Exercise on crystals of space group I-4m2 that contain arsenic: transverse speed of sound, estimated Vickers hardness and lattice parameter a

Using UPET at the PET-OMAD-S+D3(BJ) level, we computed the transverse speed of sound, estimated Vickers hardness and lattice parameter a of 13 crystals of space group I-4m2 that contain arsenic. The table collects these results.

| crystal | transverse speed of sound (km/s) | estimated Vickers hardness (GPa) | a (Å) |
|---|---|---|---|
| AlGa2As3 | 2.7 | 6 | 3.970 |
| Ga4InSb3As2 | 2.1 | 4 | 4.188 |
| Al2BSbAs2 | 2.9 | 6 | 3.804 |
| Al2BSb2As | 2.7 | 5 | 3.945 |
| Al5As2P3 | 3.6 | 6 | 3.893 |
| Al2GaSbAs2 | 2.7 | 5 | 4.076 |
| Al5SbAs2P2 | 3.2 | 5 | 3.974 |
| Al2GaSb2As | 2.5 | 5 | 4.183 |
| In5SbAs2P2 | 2.1 | 4 | 4.252 |
| B5SbAs2P2 | 4.7 | 16 | 3.335 |
| Al2InSb2As | 2.2 | 4 | 4.265 |
| AlGa2As2N | 2.9 | 6 | 3.693 |
| Al2InSbAs2 | 2.5 | 4 | 4.175 |

Of the crystals in the table, Al2InSb2As has the largest lattice parameter a, 4.265 Å, and B5SbAs2P2 has the smallest, 3.335 Å. Crystals with a higher estimated Vickers hardness mostly have a smaller lattice parameter a, although this is a tendency rather than a strict rule. A counterexample is found in AlGa2As3 and Al2BSb2As: 6 GPa against 5 GPa in estimated Vickers hardness, so AlGa2As3 has the higher estimated Vickers hardness, but 3.970 Å against 3.945 Å in lattice parameter a, so its lattice parameter a is larger. Among the crystals that contain boron, 3 in number, the lattice parameter a averages 3.695 Å. The other crystals average 4.067 Å.

Whether all of these crystals can be made is not something these calculations can show, and some of them exist only on paper.